## Calculated volume per atom, degree of spin polarisation near the Fermi level, maximum atomic spin moment and Fermi velocity of crystals of space group P-3m1 that contain cobalt

The table lists volume per atom, degree of spin polarisation near the Fermi level, maximum atomic spin moment and Fermi velocity for 9 crystals of space group P-3m1 that contain cobalt, calculated with PBE in Quantum ESPRESSO.

| crystal | volume per atom (Å³) | degree of spin polarisation (%) | max. spin moment of an atom (μB) | mean Fermi velocity (×10⁵ m/s) |
|---|---|---|---|---|
| Co3B | 9.61 | 50 | 1.763 | 3.0 |
| FeCo2 | 11.26 | 67 | 2.547 | 3.2 |
| AlCo3 | 11.66 | 59 | 1.816 | 2.5 |
| CoCu | 11.39 | 40 | 1.730 | 5.0 |
| CoAg | 14.48 | 48 | 1.830 | 4.9 |
| CoPd | 13.34 | 60 | 1.947 | 3.7 |
| Al2Co | 13.66 | 10 | 0.644 | 4.7 |
| FeCo3 | 11.11 | 68 | 2.486 | 2.7 |
| Al3Co | 14.34 | 24 | 0.602 | 4.3 |

Across the table, the Fermi velocity ranges from 2.5 ×10⁵ m/s for AlCo3 to 5.0 ×10⁵ m/s for CoCu. Crystals with a higher Fermi velocity tend to have a lower degree of spin polarisation near the Fermi level. The tendency does not hold in every case. Compare FeCo2 and AlCo3: the former has the higher Fermi velocity (3.2 ×10⁵ m/s against 2.5 ×10⁵ m/s), but its degree of spin polarisation near the Fermi level is higher (67 % against 59 %). CoCu and Al2Co also depart from the tendency. CoCu has the higher Fermi velocity (5.0 ×10⁵ m/s vs. 4.7 ×10⁵ m/s) but the higher degree of spin polarisation near the Fermi level (40 % vs. 10 %).